Table of net spin moments per atom: crystals that contain tellurium

Logged here are 11 crystals that contain tellurium with their net spin moments per atom, computed at the r2SCAN level using VASP 6.6.1. These runs used structures relaxed previously with PBEsol. The mean atomic mass given in the table is simply taken from the formula of each crystal.

| crystal | mean atomic mass (u) | net moment per atom (μB) |
|---|---|---|
| MnHgTe2 (Cm) | 127.7 | 0.000 |
| MoTe2 (Pa-3) | 117.0 | 0.676 |
| Mn3RuTe8 (R-3) | 107.2 | 0.735 |
| GaFe2AgTe4 (C2) | 100.0 | 0.953 |
| MnTe (Cmcm) | 91.3 | 0.000 |
| MnTe (R-3m) | 91.3 | 0.000 |
| MgMnTe2 (P-4m2) | 83.6 | 1.250 |
| Cr3Ag2TeSe4S2 (P3) | 73.3 | 0.332 |
| VTeO (Cmmm) | 64.8 | 0.474 |
| VTeO (Pmn2_1) | 64.8 | 0.513 |
| Sr2MnTeO6 (C2/m) | 45.4 | 0.500 |

In this table there is no clear relation between mean atomic mass and net spin moment per atom.